### Calculated volume per atom, density and formation energy for crystals that contain tungsten

Listed below are the volume per atom, density and formation energy of 9 crystals that contain tungsten, as calculated with PBEsol in VASP. The mean atomic mass in the table is not a calculated result. It follows directly from the formula.

```
crystal	structure	mean atomic mass (u)	volume per atom (Å³)	density (g/cm³)	formation energy (eV/atom)
TiTa2W	C2/m	148	16.70	14.8	-0.0067
Pt2WMo	Pm	167	15.07	18.5	-0.2127
W2SeS6O3	Cmmm	57	21.18	4.5	-0.3528
VW3Si6Ge2	Cm	76	13.58	9.3	-0.3641
TaNbW2S8	Pm	75	17.66	7.0	-0.7324
Re2WMoO12	P4mm	53	13.53	6.5	-1.8814
HfWGeSnO8	Imm2	57	11.80	8.0	-2.1791
Nb2WMoO10	P-4m2	45	13.96	5.3	-2.3372
BaWP2O8	C2/m	43	14.32	4.9	-2.3842
```

The highest density in the table belongs to Pt2WMo, with 18.5 g/cm³, and the lowest to W2SeS6O3, with 4.5 g/cm³. In most cases, the crystal with the higher mean atomic mass also has the higher density. W2SeS6O3 and Nb2WMoO10 go against this tendency. With a mean atomic mass of 57 u, W2SeS6O3 is above Nb2WMoO10 (45 u), while the density of W2SeS6O3, 4.5 g/cm³, is lower than that of Nb2WMoO10, 5.3 g/cm³. Although the atoms of W2SeS6O3 are heavier, it is the less dense of the two. The reason is that they take up more room: a volume per atom of 21.18 Å³ against 13.96 Å³ for Nb2WMoO10. Density is mean atomic mass over volume per atom, so the extra room more than makes up for the heavier atoms. The 5 crystals that contain oxygen have a mean density of 5.8 g/cm³, while the others average 12.4 g/cm³.